Electron affinity, minimum direct gap and ionisation energy of films with (111) faces

The table lists the electron affinity, minimum direct gap and ionisation energy of 14 films with (111) faces, all calculated with r2SCAN in VASP. The crystal structures had been relaxed with PBE before these calculations.

```
crystal        crystal structure                               film  electron affinity (eV)  minimum direct gap (eV)  ionisation energy (eV)
Si3F(111)                      –   10 Å, H-capped, F at the surface                   5.816                    1.609                   6.959
Cs2SnI6(111)               Fm-3m                             20.9 Å                   5.355                    0.623                   5.978
Si3Br(111)                     –  10 Å, H-capped, Br at the surface                   4.483                    1.786                   5.619
Sr3H4Cl2(111)                  –            10 Å, Cl at the surface                   4.299                    3.747                   6.744
Si(111)                  diamond                   15.8 Å, H-capped                   3.767                    1.941                   4.901
Rb2TeCl6(111)              Fm-3m                             12.2 Å                   3.457                    3.065                   6.409
Cs2TeCl6(111)              Fm-3m                             18.7 Å                   3.273                    3.093                   6.310
Mg2Pb(111)          antifluorite                              8.0 Å                   3.088                    0.575                   3.626
Mg2Sn(111)                     –            12 Å, Mg at the surface                   3.013                    1.343                   3.462
Ca2ClF3(111)                   –            13 Å, Cl at the surface                   2.968                    6.008                   8.976
CaF2(111)                      –             13 Å, F at the surface                   1.003                    7.695                   8.483
SrF2(111)                      –             10 Å, F at the surface                   0.989                    7.185                   8.074
Sr3H2F4(111)                   –             10 Å, H at the surface                   0.949                    5.209                   5.846
BaF2(111)               fluorite                             18.0 Å                   0.747                    6.873                   7.597
```

Crystals with a larger minimum direct gap mostly have a smaller electron affinity. An exception appears between Sr3H4Cl2(111) (minimum direct gap 3.747 eV, electron affinity 4.299 eV) and Mg2Sn(111) (minimum direct gap 1.343 eV, electron affinity 3.013 eV). The minimum direct gap is larger for Sr3H4Cl2(111), but its electron affinity is larger.